## Calculated band gaps: crystals that contain cadmium

Here 12 crystals that contain cadmium are listed with band gaps. These values were calculated in VASP with r2SCAN+D4. The crystal structures had been relaxed beforehand with r2SCAN. The mean atomic mass is not a calculated result. It follows from the formula.

| crystal | structure | band gap (eV) | mean atomic mass (u) |
|---|---|---|---|
| CsCdBr3 | P6_3/mmc | 3.559 | 97 |
| MgCdTeS | P3m1 | 1.041 | 74 |
| Mg5Cd6HgTe6S6 | P31m | 0.875 | 81 |
| MgZnCd2O4 | Amm2 | 0.839 | 47 |
| CdS | rock salt | 0.730 | 72 |
| CdAs2 | I4_122 | 0.617 | 87 |
| Cd3TeSe2 | P6_3mc | 0.603 | 104 |
| HgCdTe2 | Pmc2_1 | 0.318 | 142 |
| Cd3HgAs8 | C222 | 0.216 | 95 |
| Cd2SeS | P4/nmm | 0.185 | 84 |
| CaCdAu2 | Heusler | 0.000 | 137 |
| CdSi2 | R-3m | 0.000 | 56 |

Sorting the table by the mean atomic mass does not bring the band gaps into any clear order.